Each row of the table below is one of 8 crystals of space group R-3 that contain fluorine. The columns give the density and lattice parameter a, which we calculated with PBEsol in the unnamed plane-wave code.

| crystal | density (g/cm³) | a (Å) |
|---|---|---|
| MgTiF6 | 2.7 | 5.442 |
| MgZrF6 | 3.0 | 5.648 |
| ScInF6 | 3.5 | 5.632 |
| CdWF6 | 3.7 | 5.912 |
| RbSbF6 | 4.0 | 7.742 |
| CdMoF6 | 4.3 | 5.387 |
| ZnSnF6 | 4.5 | 5.231 |
| RbBiF6 | 4.9 | 7.825 |

Looking down the density column, we found the largest value for RbBiF6 (4.9 g/cm³) and the smallest for MgTiF6 (2.7 g/cm³). We also compared the lattice parameter a with the density, but in this table the two showed no clear relation. MgTiF6 and CdMoF6 had nearly the same lattice parameter a (5.442 Å and 5.387 Å), but their density differed clearly: 2.7 g/cm³ against 4.3 g/cm³.